For each of 7 crystals that contain selenium, we calculated the formation energy and net spin moment per atom with rVV10, using VASP, and the results are collected in the table below.

```
crystal            formation energy (eV/atom)  net moment per atom (μB)
Mn2SeS (P4mm)                         −0.5582                     0.000
PtMoSeS3 (Pm)                         −0.4317                     0.014
ReTeSe (P-3m1)                         0.1388                     0.232
VSe2 (P-3m1)                          −0.6296                     0.258
NbFeSe2S2 (P-6m2)                     −0.6729                     0.263
CdCoSe2 (P-4m2)                       −0.0090                     0.727
CrSe2 (P-3m1)                         −0.4134                     0.742
```

There is no obvious tendency connecting net spin moment per atom and formation energy in this table, so one cannot be used to guess the other. The net spin moment per atom is largest for CrSe2 (0.742 μB) and smallest for Mn2SeS (0.000 μB). It helps to split the table in two. Of the crystals, 3 contain sulfur, and their mean net spin moment per atom is 0.092 μB, whereas the other crystals have a mean of 0.490 μB.